For 6 crystals that contain barium, the product of resistivity and mean free path, volume per atom, density of states near the Fermi level and Drude plasma energy were calculated with r2SCAN using the unnamed plane-wave code, and the results are collected below.

\begin{tabular}{lrrrrr}
\hline
crystal & structure & resistivity × mean free path (×10⁻¹⁶ Ω m²) & volume per atom (Å³) & DOS within 0.2 eV of the Fermi level (states/eV per atom) & Drude plasma energy (eV) \\
\hline
BaScO3 & cubic perovskite & 13.3 & 14.6 & 1.1 & 2.78 \\
BaNi2P2 & I4/mmm & 10.6 & 18.4 & 0.7 & 4.97 \\
BaNiCu2 & R3m & 13.1 & 20.5 & 0.5 & 4.72 \\
BaZn2Ni & R3m & 13.5 & 22.5 & 0.6 & 4.67 \\
BaZn & CsCl type & 13.6 & 34.0 & 0.7 & 4.96 \\
Ba3MgO & Pm-3m & 21.3 & 35.0 & 0.9 & 3.16 \\
\hline
\end{tabular}

The largest volume per atom belongs to Ba3MgO, and the smallest to BaScO3. In general, where the product of resistivity and mean free path is larger, the volume per atom is larger too, with some exceptions. BaScO3 and BaNi2P2 go against this: BaScO3 has a product of resistivity and mean free path of 13.3 ×10⁻¹⁶ Ω m² and BaNi2P2 one of 10.6 ×10⁻¹⁶ Ω m², but the volume per atom is 14.6 Å³ for BaScO3 and 18.4 Å³ for BaNi2P2, so that of BaScO3 is smaller. Although the product of resistivity and mean free path is almost the same for BaZn2Ni and BaZn, at 13.5 ×10⁻¹⁶ Ω m² and 13.6 ×10⁻¹⁶ Ω m², the volume per atom differs clearly: 22.5 Å³ against 34.0 Å³. For the 3 crystals that contain nickel, the mean volume per atom is 20.5 Å³, while the other crystals average 27.9 Å³.